Table of computed minimum direct gap, density and volume per atom for crystals of space group Cmmm

Calculations with PBE in SIESTA 5.4.2 provided the minimum direct gap, density and volume per atom of the 12 crystals of space group Cmmm collected in the following table. The mean atomic mass follows from the formula of each compound and is included for reference, not as a calculated result. Whether each of these crystals can be made is not settled by calculations of this type, and some have so far been described only on paper.

| crystal | mean atomic mass (u) | minimum direct gap (eV) | density (g/cm³) | volume per atom (Å³) |
|---|---|---|---|---|
| HfPbO4 | 74.9 | 0.3 | 8.9 | 14.000 |
| Sc3AlN4 | 27.2 | 0.3 | 4.2 | 10.846 |
| GeSnO4 | 42.6 | 0.4 | 6.1 | 11.499 |
| BaSr2Sn3O9 | 54.2 | 0.5 | 6.2 | 14.421 |
| NbTlO4 | 60.2 | 0.9 | 7.2 | 13.847 |
| SrLi2TaNbO7 | 40.6 | 1.7 | 5.5 | 12.179 |
| Zr3GeO8 | 39.5 | 2.0 | 5.3 | 12.345 |
| SiGeO4 | 27.5 | 2.2 | 5.1 | 9.016 |
| HfSi2SnO8 | 40.1 | 2.2 | 6.4 | 10.453 |
| Mg3ZnO4 | 25.3 | 3.2 | 4.3 | 9.868 |
| BaZr2PbO6 | 62.3 | 3.4 | 7.0 | 14.829 |
| Zr3HfO8 | 48.3 | 3.5 | 6.2 | 13.032 |

In general, the mean atomic mass tends to be higher where the density is higher. One deviation concerns HfSi2SnO8 and GeSnO4. The density is higher for HfSi2SnO8, at 6.4 g/cm³ against 6.1 g/cm³, but the mean atomic mass of HfSi2SnO8, 40.1 u, is lower than that of GeSnO4, 42.6 u. The lower density of GeSnO4 compared with HfSi2SnO8, despite its heavier atoms, follows from its greater volume per atom, 11.499 Å³ as opposed to 10.453 Å³. Density being mean atomic mass over volume per atom, the additional space more than compensates for the greater mass.